# Electron affinity, ionisation energy and minimum direct gap of films with (100) faces

The table below lists the electron affinity, ionisation energy and minimum direct gap of 6 films with (100) faces, all calculated with r2SCAN+D3(BJ) in the unnamed code. Keep in mind that the geometries come from an earlier relaxation with r2SCAN.

| crystal | crystal structure | film | electron affinity (eV) | ionisation energy (eV) | minimum direct gap (eV) |
|---|---|---|---|---|---|
| BaLi2GeS4(100) | I-42m | 13.4 Å | 3.74 | 6.4 | 2.610 |
| Cd3SeS2(100) | Imm2 | 6.3 Å | 3.97 | 6.0 | 2.059 |
| SrBiClO2(100) | Cmcm | 8.5 Å | 3.93 | 6.0 | 2.055 |
| SrBiIO2(100) | Cmcm | 8.8 Å | 4.38 | 5.7 | 1.365 |
| Sr2GaSbO6(100) | I4/m | 5.5 Å | 2.93 | 5.4 | 2.660 |
| In5Sb2P3(100) | Imm2 | 8.6 Å | 3.79 | 5.2 | 1.367 |

As a rule, a larger minimum direct gap tends to come with a smaller electron affinity in this table, though not in every case. An exception appears with Cd3SeS2(100) and In5Sb2P3(100). Although Cd3SeS2(100) has the larger minimum direct gap (2.059 eV against 1.367 eV), its electron affinity of 3.97 eV is larger than the 3.79 eV of In5Sb2P3(100). A useful pair to look at is BaLi2GeS4(100) and Sr2GaSbO6(100). With a minimum direct gap of 2.610 eV and 2.660 eV they are close, yet the electron affinity is 3.74 eV for BaLi2GeS4(100) and 2.93 eV for Sr2GaSbO6(100).